Computed maximum gap near the Fermi level, change in volume per atom, distance to the site's neighbours and maximum atomic spin moment of selected point defects in crystals that contain selenium

Table contents: maximum gap near the Fermi level, change in volume per atom, distance to the site's neighbours and maximum atomic spin moment of 6 point defects in crystals that contain selenium, from r2SCAN+rVV10 calculations performed with VASP.

| crystal | crystal structure | defect | max. gap near the Fermi level (eV) | change in volume (%) | mean distance to neighbours (Å) | max. spin moment of an atom (μB) |
|---|---|---|---|---|---|---|
| Ge4Se3S | Pm | B-doped, cell of 32 atoms | 0.46 | -0.7 | 2.021 | 0.325 |
| GeSnSe2 | Pmn2_1 | 25% Al | 0.43 | -1.8 | 2.454 | 0.176 |
| HgSe | P3_221 | Mn-doped, cell of 24 atoms | 0.73 | -1.7 | 2.532 | 4.393 |
| ZrSe2 | CdI2 type | Ru-doped, cell of 27 atoms | 0.42 | -2.3 | 2.570 | 1.250 |
| HfSe2 | CdI2 type | Mo-doped, cell of 27 atoms | 0.54 | -1.7 | 2.625 | 1.924 |
| InSe | P6_3/mmc | 6.25% Re | 0.43 | -3.6 | 2.789 | 2.570 |

The distance to the site's neighbours of InSe with 6.25% Re, 2.789 Å, is the maximum of the set. The minimum, 2.021 Å, belongs to B-doped Ge4Se3S. A larger distance to the site's neighbours is mostly accompanied by a smaller change in volume per atom. For Mo-doped HfSe2 and GeSnSe2 with 25% Al the trend does not hold: Mo-doped HfSe2 has the larger distance to the site's neighbours (2.625 Å, 2.454 Å for GeSnSe2 with 25% Al), and its change in volume per atom of -1.7 % is larger than the -1.8 % of GeSnSe2 with 25% Al.